**Calculated substitution energy, distance to the site's neighbours and change in volume per atom of molybdenum-doped crystals**

The table lists 8 molybdenum-doped crystals with their substitution energy, distance to the site's neighbours and change in volume per atom. We calculate all values with r2SCAN in the unnamed plane-wave code.

```json
[
  {"crystal": "HfB2", "crystal structure": "P6/mmm", "defect": "Mo-doped, cell of 24 atoms", "substitution energy (eV)": 2.4, "mean distance to neighbours (Å)": 2.48, "change in volume (%)": -1.6},
  {"crystal": "ZrHf2CN2", "crystal structure": "P3m1", "defect": "Mo-doped, cell of 24 atoms", "substitution energy (eV)": 2.7, "mean distance to neighbours (Å)": 2.31, "change in volume (%)": -1.1},
  {"crystal": "Nb3Ge", "crystal structure": "Pm-3n", "defect": "Mo-doped, cell of 32 atoms", "substitution energy (eV)": 0.0, "mean distance to neighbours (Å)": 2.96, "change in volume (%)": -0.6},
  {"crystal": "TaV4Cr", "crystal structure": "F-43m", "defect": "Mo-doped, cell of 24 atoms", "substitution energy (eV)": 0.5, "mean distance to neighbours (Å)": 2.90, "change in volume (%)": -0.5},
  {"crystal": "TiS", "crystal structure": "WC type", "defect": "Mo-doped, cell of 36 atoms", "substitution energy (eV)": 2.4, "mean distance to neighbours (Å)": 2.48, "change in volume (%)": -0.2},
  {"crystal": "W2B", "crystal structure": "I4/mcm", "defect": "Mo-doped, cell of 24 atoms", "substitution energy (eV)": -0.1, "mean distance to neighbours (Å)": 2.76, "change in volume (%)": -0.1},
  {"crystal": "ZrTi4N5", "crystal structure": "C2/m", "defect": "Mo-doped, cell of 30 atoms", "substitution energy (eV)": 3.0, "mean distance to neighbours (Å)": 2.21, "change in volume (%)": 0.3},
  {"crystal": "Cr3Co3Ir2", "crystal structure": "P-6m2", "defect": "Mo-doped, cell of 24 atoms", "substitution energy (eV)": -0.1, "mean distance to neighbours (Å)": 2.59, "change in volume (%)": 2.2}
]
```

As a rule, a higher substitution energy comes with a smaller distance to the site's neighbours. The rule is a tendency, not a law. Mo-doped Cr3Co3Ir2 has a substitution energy of -0.1 eV and a distance to the site's neighbours of 2.59 Å. Mo-doped TaV4Cr has a higher substitution energy, 0.5 eV. Its distance to the site's neighbours, 2.90 Å, is nonetheless larger. This pair goes against the trend.